This table collects calculated volume per atom and density for 13 crystals that contain antimony. The calculations were carried out in the unnamed plane-wave code with PBEsol. The mean atomic mass was not calculated but simply worked out from each formula.

| crystal | structure | volume per atom (Å³) | mean atomic mass (u) | density (g/cm³) |
|---|---|---|---|---|
| InSb3 | Fm-3m | 25.8 | 120.0 | 7.7 |
| InSb3 | Cu3Au type | 26.4 | 120.0 | 7.5 |
| InSb3 | R3m | 26.4 | 120.0 | 7.5 |
| InSb | Cmcm | 27.1 | 118.3 | 7.3 |
| RhSb3 | Im-3 | 24.7 | 117.0 | 7.9 |
| In3Sb | Cu3Au type | 26.4 | 116.6 | 7.3 |
| Ge2Sb2Te5 | P-3m1 | 28.9 | 114.1 | 6.5 |
| AlGa3Sb4 | Amm2 | 28.7 | 90.4 | 5.2 |
| Mn2Sb | P4/nmm | 15.4 | 77.2 | 8.3 |
| Mg9Bi2Sb4 | C2/m | 26.4 | 74.9 | 4.7 |
| Mg9BiSb5 | P31m | 26.1 | 69.1 | 4.4 |
| Sb2S3 | Pnma | 23.6 | 67.9 | 4.8 |
| SbH2 | fluorite | 11.7 | 41.3 | 5.8 |

Crystals whose density is higher mostly turn out to have a higher mean atomic mass as well. Mn2Sb goes against this. Its density is higher than that of InSb (8.3 g/cm³ against 7.3 g/cm³), yet its mean atomic mass is lower (77.2 u against 118.3 u). Because density is the mean atomic mass divided by the volume per atom, the lower density of InSb follows from its larger volume per atom (27.1 Å³, against 15.4 Å³ for Mn2Sb), which outweighs its heavier atoms. Likewise, SbH2 has a higher density than Mg9Bi2Sb4 (5.8 g/cm³ and 4.7 g/cm³ respectively), but the mean atomic mass of SbH2 is lower, with 41.3 u against 74.9 u. It may seem surprising that Mg9Bi2Sb4 is less dense than SbH2 when its atoms are heavier. The explanation is that they take up more room, 26.4 Å³ per atom compared with 11.7 Å³, and since density is mean atomic mass over volume per atom, this is enough to give Mg9Bi2Sb4 the lower density.